Calculated lattice parameter b, volume per atom, effective hole mass and effective electron mass of 6 crystals of space group Cm that contain phosphorus are given below. Method: PW91. Program: SIESTA 5.4.2.

```
crystal	b (Å)	volume per atom (Å³)	hole mass (mₑ)	electron mass (mₑ)
Al4In2As5P	4.136	25.11	0.2	0.085
Al2In2AsP3	4.104	24.55	0.2	0.099
Ga4As3P	4.043	23.30	0.1	0.028
Al4Ga2As5P	4.038	23.39	0.2	0.151
Al2GaInAsP3	4.020	23.15	0.2	0.106
Al2Ga2AsP3	3.956	21.89	0.2	0.111
```

- The largest lattice parameter b belongs to Al4In2As5P, at 4.136 Å. The smallest belongs to Al2Ga2AsP3, at 3.956 Å.
- The table shows a tendency toward a larger lattice parameter b in crystals with a larger volume per atom.
- One exception: Al4Ga2As5P, with volume per atom 23.39 Å³, has a lattice parameter b of 4.038 Å, while Ga4As3P, with volume per atom 23.30 Å³, has 4.043 Å. So Al4Ga2As5P has the larger volume per atom but its lattice parameter b is smaller.
- Mean lattice parameter b: 4.087 Å for the 3 crystals that contain indium, 4.012 Å for the rest.

Measured volumes are usually slightly smaller than those from PW91, so the densities here are likely slightly too low.